# Computed volume per atom and density for crystals of space group R3m

For 13 crystals of space group R3m, the volume per atom and density were calculated with PBE+D3(BJ) using VASP, and the results are collected below.

```
crystal     volume per atom (Å³)  density (g/cm³)
In2SbAs                     31.8              5.6
GaTlGe2Te2                  29.5              6.3
Sb2TeSe2                    27.9              6.3
Hg2SeS                      27.7              7.7
GePbP2                      26.9              5.3
ScInTeSe2                   26.3              5.6
YInCl2                      25.7              4.4
BiSbSeS2                    25.4              6.2
NiIBr                       25.2              5.8
AlCuAsI                     22.5              5.4
TaAsCl                      19.3              8.4
ErAuH2F2                    14.7              7.6
Ga2CO                       12.6              5.5
```

TaAsCl has the highest density (8.4 g/cm³) and YInCl2 the lowest density (4.4 g/cm³). No clear trend connects volume per atom with density in this set. Density follows from two quantities: the mean atomic mass and the volume per atom. Their ratio, in u per Å³, becomes g/cm³ when multiplied by 1.6605.

The calculations say nothing about whether every one of these crystals can be made. Some are purely hypothetical.